Distance to the site's neighbours and change in volume per atom of selenium-doped crystals that contain phosphorus from calculation

Calculations with PBEsol in the unnamed code supply the distance to the site's neighbours and change in volume per atom of the 17 selenium-doped crystals that contain phosphorus gathered in the following table.

```
crystal     crystal structure                                                               defect  mean distance to neighbours (Å)  change in volume (%)
Ga4As3P                  Amm2  Se-doped, −1.5% biaxial strain in the (001) plane, cell of 32 atoms                            2.525                  0.76
In3As2P                  Pmm2                                           Se-doped, cell of 24 atoms                            2.739                  2.22
AlGa2In2P5                 Cm                                           Se-doped, cell of 30 atoms                            2.555                  1.32
In4SbAs2P                P3m1                                           Se-doped, cell of 32 atoms                            2.781                  1.71
ZnGeP2                  I-42d                                           Se-doped, cell of 32 atoms                            2.503                  1.38
Ga5As4P                  Imm2                                           Se-doped, cell of 30 atoms                            2.554                  1.58
PH4F                   P6_3mc                                           Se-doped, cell of 36 atoms                            1.518                  7.72
CdSiP2                  I-42d                                           Se-doped, cell of 40 atoms                            2.632                  0.13
CuPN2                   I-42d                                           Se-doped, cell of 40 atoms                            2.207                  4.60
Ga3In4AsP6                 Cm                                           Se-doped, cell of 28 atoms                            2.640                  1.94
In2SbP                    R3m                                           Se-doped, cell of 28 atoms                            2.736                 -0.39
FeP                      Pnma  Se-doped, +4.5% biaxial strain in the (001) plane, cell of 32 atoms                            2.368                  0.47
Ga2PN                    P3m1                                           Se-doped, cell of 36 atoms                            2.423                  1.45
HfP                  P6_3/mmc                                           Se-doped, cell of 32 atoms                            2.637                  0.73
In7As4P3                   R3                                           Se-doped, cell of 28 atoms                            2.733                  2.03
Nb3P2C                    R32                                           Se-doped, cell of 24 atoms                            2.527                  0.88
BaMn2P2                I4/mmm                                           Se-doped, cell of 25 atoms                            2.343                  0.66
```

Judging from this table, the change in volume per atom says little about the distance to the site's neighbours. Across the table, the distance to the site's neighbours is largest for Se-doped In4SbAs2P (2.781 Å) and smallest for Se-doped PH4F (1.518 Å).